### Calculated substitution energy and density of states near the Fermi level of point defects in crystals that contain aluminium

The calculations used r2SCAN in GPAW 26.7.0 and cover 13 point defects in crystals that contain aluminium. For each, the table gives the substitution energy and density of states near the Fermi level.

| crystal | crystal structure | defect | substitution energy (eV) | DOS within 0.4 eV of the Fermi level (states/eV per atom) |
|---|---|---|---|---|
| Al3Ru2 | I4/mmm | Zn-doped, cell of 25 atoms | 1.468 | 0.30 |
| AlPtMo6 | Pm-3 | Cu-doped, cell of 32 atoms | 1.319 | 0.65 |
| Al2CuPt | P4mm | Au-doped, cell of 32 atoms | 1.097 | 0.30 |
| NbAlWC | P6_3mc | Cd-doped, cell of 32 atoms | 1.032 | 0.41 |
| TiAlCu2 | Heusler | Cd-doped, cell of 32 atoms | 0.929 | 0.40 |
| Al5Co2 | P6_3/mmc | Ni-doped, cell of 28 atoms | 0.796 | 0.41 |
| Nb2AlC | P6_3/mmc | Zn-doped, cell of 32 atoms | 0.696 | 0.36 |
| V2AlC | P6_3/mmc | Zn-doped, cell of 32 atoms | 0.624 | 0.54 |
| SrAl2Si2 | P-3m1 | Zn-doped, cell of 30 atoms | 0.489 | 0.14 |
| MnAl12 | Im-3 | Co-doped, cell of 52 atoms | -0.010 | 0.28 |
| SrAlSi | P-6m2 | Ga-doped, cell of 24 atoms | -0.086 | 0.35 |
| BaAl4 | I4/mmm | Zn-doped, cell of 25 atoms | -0.135 | 0.24 |
| Nb3Al | Pm-3n | Si-doped, cell of 32 atoms | -0.771 | 1.15 |

Zn-doped Al3Ru2 shows the highest substitution energy, 1.468 eV. At the other end, Si-doped Nb3Al has the lowest substitution energy, -0.771 eV. No consistent trend connects the substitution energy with the density of states near the Fermi level in this table.

The defects considered are neutral. Defect energies are given for atoms exchanged with the pure elements.